This report covers 10 point defects in crystals that contain fluorine. Their maximum shift of a host atom and gap between filled and empty levels were obtained from r2SCAN calculations carried out with the unnamed code.

| crystal | crystal structure | defect | max. shift of a host atom (Å) | gap between filled and empty levels (eV) |
|---|---|---|---|---|
| NaMgF3 | Pnma | F vacancy (3-fold site), cell of 39 atoms | 0.09 | 1.192 |
| LuSc2F9 | Cmmm | Lu interstitial, cell of 25 atoms | 0.97 | 0.810 |
| MnF2 | P4_2/mnm | F vacancy, cell of 23 atoms | 0.16 | 0.707 |
| LaOF | R-3m | Cu interstitial, cell of 25 atoms | 0.08 | 0.543 |
| SrCa2F6 | I4/mmm | Sr vacancy, cell of 35 atoms | 0.11 | 0.029 |
| CaZnBiF | P4/nmm | Bi interstitial, cell of 33 atoms | 1.43 | 0.000 |
| MnNiF6 | R-3 | Ni vacancy, cell of 31 atoms | 0.09 | 0.000 |
| LiF | rock salt | Li vacancy, cell of 31 atoms | 0.09 | 0.000 |
| MgZn3F8 | Immm | Zn vacancy (site 1 of 2), cell of 35 atoms | 0.17 | 0.000 |
| ZnF2 | P4_2/mnm | Zn vacancy, cell of 23 atoms | 0.22 | 0.000 |

The Bi interstitial in CaZnBiF has the largest maximum shift of a host atom in the table, at 1.43 Å, and the Cu interstitial in LaOF has the smallest maximum shift of a host atom, at 0.08 Å. Taken side by side, the gap between filled and empty levels and the maximum shift of a host atom of these crystals scatter without a clear pattern.